# Calculated volume per atom and net spin moment per atom for crystals of space group R-3

This table gives the volume per atom and net spin moment per atom of 10 crystals of space group R-3. The values are results of calculations with LDA in VASP. One column differs in kind. The mean atomic mass follows from the formula and is not a calculated result.

```
crystal   volume per atom (Å³)  net moment per atom (μB)  mean atomic mass (u)
CoNiC2O6                 8.462                     0.496                 23.76
VOF                     10.221                     0.667                 28.65
FeCoC2O6                 8.759                     0.700                 23.48
CuSnO3                  10.921                     0.200                 46.05
MnCoC2O6                 8.996                     0.749                 23.39
Cr2Se3                  17.420                     0.001                 68.18
VAuC2O6                 10.221                     0.200                 36.79
AuRuC2O6                10.329                     0.098                 41.81
MnAuC2O6                10.204                     0.400                 37.19
Cr2S3                   14.737                     0.006                 40.03
```

At the top of the range lies Cr2Se3, with a volume per atom of 17.420 Å³. At the bottom lies CoNiC2O6, with 8.462 Å³. A trend is visible. Crystals with a higher mean atomic mass mostly show a larger volume per atom. Compare CoNiC2O6 and MnCoC2O6. The mean atomic mass of CoNiC2O6 is higher, at 23.76 u against 23.39 u. Yet its volume per atom is smaller: 8.462 Å³ against 8.996 Å³. We may divide the table into two groups. The 6 crystals that contain carbon have a mean volume per atom of 9.495 Å³. The others have one of 13.325 Å³.